Using VASP at the PBEsol level, the Poisson's ratio and volume per atom were worked out for 6 crystals that contain gallium, as the table shows.

```
crystal      structure  Poisson's ratio  volume per atom (Å³)
V2GaC             R-3m            0.274                11.718
Ga4C3             R-3m            0.217                12.252
Ga4SbAsP2        P-42m            0.247                22.684
Al2GaSbP2         P3m1            0.267                22.962
GaTe         rock salt            0.320                24.453
Al3GaSb2As2       Cmm2            0.266                25.899
```

No clear link between the volume per atom and the Poisson's ratio emerged from these values. For the 3 crystals that contain antimony, the average volume per atom was 23.848 Å³. The remaining crystals averaged 16.141 Å³.

Calculations of this kind did not show whether all of these crystals could actually be made, and some of them existed only on paper.